The following density and mean nearest-neighbour distance of 10 crystals of space group P-4m2 that contain oxygen were calculated with UPET 0.3.1 at the PET-OMat-S level. Mean atomic masses are taken from the formulas, not from the calculations.

```
crystal   mean atomic mass (u)  density (g/cm³)  mean nearest-neighbour distance (Å)
TiTaO4                   48.80              7.8                                 2.00
HfSn3O8                  55.22              7.8                                 2.05
TiNbO4                   34.13              5.4                                 1.99
ZrNbO4                   41.35              6.1                                 2.08
Hf3SnO8                  65.18              9.4                                 2.05
ZrHf2WO8                 63.34              9.5                                 2.11
NbAlO4                   30.65              5.0                                 1.92
HfNbO4                   55.90              8.3                                 2.08
TiSi3O8                  21.68              1.9                                 1.64
HfPbO4                   74.95             10.0                                 2.10
```

- The mean nearest-neighbour distances span 1.64 Å (TiSi3O8) to 2.11 Å (ZrHf2WO8).
- Crystals with a higher density mostly have a larger mean nearest-neighbour distance as well, though not without exception.
- Hf3SnO8 and ZrNbO4 go against this tendency: Hf3SnO8 has the higher density (9.4 g/cm³ against 6.1 g/cm³), yet its mean nearest-neighbour distance is smaller (2.05 Å against 2.08 Å).